# Point defects in crystals that contain tin: maximum shift of a host atom, maximum gap near the Fermi level and defect formation energy

The table below gives the maximum shift of a host atom, maximum gap near the Fermi level and defect formation energy of 9 point defects in crystals that contain tin, which I calculated with r2SCAN in VASP.

| crystal | crystal structure | defect | max. shift of a host atom (Å) | max. gap near the Fermi level (eV) | defect formation energy (eV) |
|---|---|---|---|---|---|
| Mg2SnS3 | Immm | S vacancy (site 1 of 2), cell of 29 atoms | 0.41 | 0.65 | 3.062 |
| Si7SnC8 | Pm | Si vacancy (site 4 of 7), cell of 31 atoms | 0.37 | 1.30 | 7.080 |
| CdCu2SnTe4 | I-42m | Cd vacancy, cell of 31 atoms | 0.23 | 0.23 | 1.679 |
| Si5SnC6 | P31m | C-on-Si antisite (site 2 of 2), cell of 36 atoms | 0.21 | 2.56 | 3.581 |
| Sn4Se3S5 | R3m | S-on-Sn antisite (next to 3 S and 3 Se), cell of 24 atoms | 0.12 | 0.99 | 3.066 |
| Mg2Sn3O8 | P6_3mc | O vacancy (next to 3 Sn), cell of 25 atoms | 0.08 | 1.67 | 4.366 |
| MgSnP2 | I-42d | Sn vacancy, cell of 31 atoms | 0.07 | 0.91 | 5.489 |
| ZrTiPt2Sn2 | R3m | Sn vacancy (4-fold site), cell of 23 atoms | 0.07 | 0.47 | 4.248 |
| Cs2SnI6 | Fm-3m | Ne interstitial, cell of 37 atoms | 0.04 | 2.27 | 0.321 |

The maximum shift of a host atom ranges from 0.04 Å for the Ne interstitial in Cs2SnI6 to 0.41 Å for the S vacancy in Mg2SnS3. In this set, knowing the maximum gap near the Fermi level of a crystal tells little about its maximum shift of a host atom.